## Results for crystals of two elements: refractive index at 193 nm and reflectance at 589 nm

This table summarises the refractive index at 193 nm and reflectance at 589 nm of 9 crystals of two elements. Each value comes from an SCAN calculation run in VASP.

| crystal | refractive index at 193 nm | reflectance at 589 nm (%) |
|---|---|---|
| FeSi2 (P4/mmm) | 2.44 | 46 |
| ZrN (rock salt) | 2.61 | 95 |
| RuSi2 (P4/mmm) | 2.71 | 34 |
| TaAg (CsCl type) | 2.42 | 54 |
| TaAg3 (P4/mmm) | 1.20 | 59 |
| VN (rock salt) | 2.68 | 84 |
| Ta7Ag (Im-3m) | 1.40 | 65 |
| BeO (P4_2/mnm) | 1.80 | 6 |
| TaP (I4_1md) | 2.69 | 48 |

The reflectance at 589 nm does not appear to follow the refractive index at 193 nm in any consistent way here. The reflectance at 589 nm ranges from 6 % for BeO to 95 % for ZrN. VN and TaP have almost the same refractive index at 193 nm (2.68 and 2.69) but clearly different values of reflectance at 589 nm (84 % and 48 %).